Using SIESTA 5.4.2 with PBEsol, the ionisation energy, electron affinity and band gap were calculated for 6 films with (11-20) faces, and the table below gives the values.

```
crystal         crystal structure             film  ionisation energy (eV)  electron affinity (eV)  band gap (eV)
SiC(11-20)               wurtzite  7.7 Å, H-capped                     5.1                    2.23           2.91
CaCu2S2(11-20)              P-3m1           15.4 Å                     3.9                    2.40           1.48
Si3Ge(11-20)                  R3m  7.8 Å, H-capped                     4.6                    3.48           1.12
AlAs(11-20)              wurtzite           12.0 Å                     5.4                    3.80           1.57
BaNiO3(11-20)              P6_3mc            8.4 Å                     4.6                    4.15           0.46
Bi(11-20)                    R-3m            6.9 Å                     4.4                    4.17           0.21
```

SiC(11-20) has the largest band gap in the table, 2.91 eV, and Bi(11-20) the smallest band gap, 0.21 eV. On the whole, a larger electron affinity goes with a smaller band gap in this table. AlAs(11-20) and CaCu2S2(11-20) run against this tendency: the electron affinity of AlAs(11-20) is larger (3.80 eV against 2.40 eV), yet its band gap is larger (1.57 eV against 1.48 eV).